We calculated the formation energy, volume per atom and maximum atomic spin moment of 10 crystals of space group Cm. The method was PBE+U, and the program was VASP. The results are in the table. We did not calculate the mean atomic mass. We read it off the chemical formula.

| crystal | formation energy (eV/atom) | volume per atom (Å³) | max. spin moment of an atom (μB) | mean atomic mass (u) |
|---|---|---|---|---|
| Co2RhO4 | -1.159 | 10.91 | 2.6 | 40.7 |
| V7NiO12F4 | -2.533 | 10.92 | 1.9 | 28.5 |
| V5NiO9F3 | -2.493 | 10.99 | 1.9 | 28.6 |
| VCo2AsO7 | -1.788 | 12.43 | 2.7 | 32.3 |
| V4Cd2O9F2 | -2.301 | 12.44 | 1.1 | 35.9 |
| NaFe11O17 | -1.695 | 12.92 | 4.3 | 31.4 |
| KV4Bi5O18 | -2.064 | 14.65 | 0.0 | 56.3 |
| BaLaNi3O7 | -1.891 | 15.05 | 2.0 | 47.0 |
| BaCrNO5 | -1.897 | 16.54 | 3.0 | 35.4 |
| Cs6FeNiO5 | -1.325 | 26.72 | 3.6 | 76.3 |

The maximum atomic spin moment was largest for NaFe11O17 (4.3 μB) and smallest for KV4Bi5O18 (0.0 μB). We saw a tendency in the table. Where the maximum atomic spin moment was larger, the formation energy was mostly higher too. V7NiO12F4 went against this. Its maximum atomic spin moment was larger than that of KV4Bi5O18 (1.9 μB against 0.0 μB). Yet its formation energy was lower: -2.533 eV/atom against -2.064 eV/atom. NaFe11O17 was another exception. Its maximum atomic spin moment was larger than that of Co2RhO4 (4.3 μB against 2.6 μB). Yet its formation energy was lower than that of Co2RhO4 (-1.695 eV/atom against -1.159 eV/atom). The 5 crystals that contain vanadium had a mean maximum atomic spin moment of 1.5 μB. The others averaged 3.1 μB.